Listed here are 9 crystals of two elements with their density and volume per atom. I obtained every value from PBEsol+rVV10 calculations run in VASP 6.6.1.

| crystal | structure | density (g/cm³) | volume per atom (Å³) |
|---|---|---|---|
| BN | R3m | 2.3 | 9.0 |
| GaF | zinc blende | 3.5 | 21.1 |
| GaP | wurtzite | 4.2 | 20.0 |
| SnS | CsCl type | 5.9 | 21.1 |
| Cu2O | Pn-3m | 6.3 | 12.6 |
| SnO2 | rutile | 6.9 | 12.2 |
| TaS2 | CdI2 type | 7.3 | 18.5 |
| MnSn2 | I4/mcm | 8.7 | 18.6 |
| TaSe2 | CdI2 type | 9.0 | 20.9 |

With volume per atom values of 21.1 Å³ and 20.9 Å³, GaF and TaSe2 are almost equal in this respect, yet their density differs clearly: 3.5 g/cm³ against 9.0 g/cm³. Sorting by volume per atom does not bring the density into any clear order. All densities here are the mean atomic mass in u divided by the volume per atom in Å³, multiplied by 1.6605 to obtain g/cm³.